The table below gives the formation energy and lattice parameter a of 7 crystals with the antifluorite structure, all calculated with PET-OMat-S in UPET 0.3.1.

```
crystal  formation energy (eV/atom)   a (Å)
Be2B                           0.05  4.5808
Co2Ru                          0.76  5.5562
Cu2S                          -0.05  5.5679
Al2Mo                          0.45  6.0757
Ca2C                           0.30  6.2656
In2Cu                         -0.02  6.3700
In2Ge                          0.06  6.8784
```

The formation energy ranges from -0.05 eV/atom for Cu2S up to 0.76 eV/atom for Co2Ru. The formation energy and the lattice parameter a seem to vary quite independently of each other in these crystals.